We calculated the outward shift of the neighbours, defect formation energy and maximum shift of a host atom of 10 point defects in crystals that contain indium with PET-OMat-S+D3(BJ) in UPET. The table collects the results.

```
crystal	crystal structure	defect	mean outward shift of neighbours (Å)	defect formation energy (eV)	max. shift of a host atom (Å)
AlGaInAs3	Cm	Al-on-Ga antisite (site 2 of 2), cell of 24 atoms	-0.010	-0.2	0.01
In2AsP	P3m1	As-on-P antisite, cell of 36 atoms	0.065	0.0	0.07
GaInSbAs	Pmm2	Sb-on-In antisite, cell of 32 atoms	0.093	1.4	0.12
AlGa2In3P6	P3m1	Al-on-In antisite (site 3 of 3), cell of 36 atoms	-0.148	-0.9	0.18
Ga3InS4	P3m1	S vacancy (site 4 of 4), cell of 31 atoms	-0.199	3.2	0.20
GaIn3TeSe3	P3m1	In-on-Ga antisite, cell of 32 atoms	0.121	0.2	0.21
GaIn4P5	R3m	P vacancy (site 1 of 5), cell of 29 atoms	-0.250	2.0	0.26
InAs	wurtzite	In vacancy, cell of 35 atoms	-0.431	2.7	0.44
GaInSe2	P-6m2	Se-on-Ga antisite, cell of 32 atoms	0.151	2.0	0.68
ScInSi2O7	C2	Si vacancy, cell of 32 atoms	0.304	15.0	1.12
```

As a tendency, a higher defect formation energy is found together with a larger maximum shift of a host atom. One exception is the Se-on-Ga antisite in GaInSe2, whose maximum shift of a host atom (0.68 Å) is larger than that of the S vacancy in Ga3InS4 (0.20 Å) while its defect formation energy (2.0 eV) is lower than that of the S vacancy in Ga3InS4 (3.2 eV). The Si vacancy in ScInSi2O7 has the highest defect formation energy in the table (15.0 eV), and the Al-on-In antisite in AlGa2In3P6 has the lowest defect formation energy (-0.9 eV). Crystals that contain gallium (7 in the table) average 1.1 eV in defect formation energy, the others 5.9 eV.

Energies are reported for neutral defects, taking the pure elements as the source and sink of atoms.